Calculated values (PW91, GPAW) of the mean nearest-neighbour distance and band gap are tabulated for 9 sheets that contain sulfur.

| crystal | mean nearest-neighbour distance (Å) | band gap (eV) |
|---|---|---|
| Al2SeS | 2.40 | 2.0 |
| W3MoS8 | 2.42 | 1.7 |
| Ga2SeS | 2.43 | 2.0 |
| TiSeS | 2.49 | 0.6 |
| Ge2TeS | 2.51 | 1.1 |
| GeSnSe3S | 2.56 | 0.3 |
| SnS2 | 2.60 | 1.6 |
| Ti2Te3S | 2.61 | 0.0 |
| In2SeS | 2.61 | 1.5 |

As a rule, the band gap falls as the mean nearest-neighbour distance rises in this table. SnS2 and TiSeS run against this. SnS2 has the larger mean nearest-neighbour distance (2.60 Å against 2.49 Å), but its band gap, 1.6 eV, is larger than the 0.6 eV of TiSeS.